# Computed effective electron mass, band gap and volume per atom of crystals of four elements

This page collects calculated values of effective electron mass, band gap and volume per atom for 11 crystals of four elements. All calculations were carried out in the unnamed code with r2SCAN.

```
crystal            electron mass (mₑ)  band gap (eV)  volume per atom (Å³)
Al2Ga2Sb3P (Cmm2)                0.15           0.50                 26.74
La2BeSb2S (P-6m2)                0.58           0.51                 34.86
Ga3In2AsN4 (P1)                  0.07           0.59                 14.81
Al2GaB2As5 (Imm2)                0.35           0.67                 18.93
GaIn2AsP2 (Cc)                   0.07           0.97                 24.60
ZrSn2Pb3O9 (Pmm2)                0.41           2.47                 14.03
Ba3HfTi2O9 (Cmm2)                0.72           2.65                 13.54
KLiTa2O6 (Fm-3m)                 0.42           2.73                 12.43
Li2InBS4 (I-4)                   0.44           3.51                 18.82
BaCaZr2O6 (Fm-3m)                0.52           3.81                 14.41
Mg2HfGeO6 (R3)                   0.50           4.80                 10.52
```

Crystals with a larger volume per atom tend to have a smaller band gap, although the trend is not without exceptions. One departure concerns Li2InBS4 and ZrSn2Pb3O9. The volume per atom is 18.82 Å³ for Li2InBS4 and 14.03 Å³ for ZrSn2Pb3O9, while the band gap is 3.51 eV and 2.47 eV respectively, so the band gap of Li2InBS4 is larger despite the larger volume per atom. The band gap is largest for Mg2HfGeO6 and smallest for Al2Ga2Sb3P, with values of 4.80 eV and 0.50 eV respectively. For Al2GaB2As5 the volume per atom is 18.93 Å³ and the band gap 0.67 eV. For Li2InBS4 the values are 18.82 Å³ and 3.51 eV, so only the band gap differs appreciably. The 4 crystals that contain gallium have a mean band gap of 0.68 eV, compared with 2.93 eV for the others.

Calculations of this type leave open whether all of these crystals can be made, and a number of them exist only on paper.